## Results for crystals of space group P6_3/mmc: Young's modulus, Poisson's ratio and formation energy

The following table covers 7 crystals of space group P6_3/mmc. It shows their calculated Young's modulus, Poisson's ratio and formation energy, obtained with PBEsol in VASP 6.6.1.

```
crystal,Young's modulus (GPa),Poisson's ratio,formation energy (eV/atom)
Hf2GaC,262,0.21,-0.83
HfC,200,0.33,-0.71
CoAgO2,157,0.36,-0.86
RbMgBO3,130,0.29,-2.36
KNbS2,124,0.24,-1.28
YP,51,0.38,-1.38
Rb3Sb,14,0.29,-0.37
```

Knowing the Poisson's ratio of a crystal here tells us little about its formation energy. The two are not clearly related. For the formation energy, the two ends of the range are Rb3Sb and RbMgBO3. Rb3Sb sits at the top with -0.37 eV/atom, and RbMgBO3 sits at the bottom with -2.36 eV/atom.